Table of mean nearest-neighbour distance and ionisation energy for films that contain sulfur

The table below gives the mean nearest-neighbour distance and ionisation energy of 13 films that contain sulfur, all calculated with PBE in VASP 6.6.1.

```
crystal,crystal structure,film,mean nearest-neighbour distance (Å),ionisation energy (eV)
In2S3(10-11),R-3c,11.0 Å,2.55,6.389
MgZn2SeS2(11-20),P3m1,7.9 Å,2.35,6.087
Zn3Cd2S5(11-20),R3m,6.0 Å,2.36,6.087
Zn3SO2(100),Imm2,7.0 Å,1.99,6.064
Zn5Se2S3(11-20),R3m,5.9 Å,2.33,6.033
Cd3SeS2(11-20),P3m1,8.5 Å,2.53,5.910
ZnAlInS4(11-20),R3m,4.0 Å,2.35,5.903
Cd3Se2S(100),Imm2,8.6 Å,2.56,5.821
MgCdS2(11-20),R-3m,3.8 Å,2.43,5.660
Zn2SeS(10-10),P6_3mc,10.3 Å,2.34,5.560
CoSbS(100),Pmn2_1,3.6 Å,2.26,4.788
Li2S(111),antifluorite,16.5 Å,2.45,4.646
KBiS2(11-20),R-3m,6.2 Å,2.88,4.264
```

The values give no sign of a systematic link between the ionisation energy and the mean nearest-neighbour distance. The ionisation energy is highest for In2S3(10-11) and lowest for KBiS2(11-20), the two values being 6.389 eV and 4.264 eV. The 6 crystals that contain zinc have a mean ionisation energy of 5.956 eV, against 5.354 eV for the others.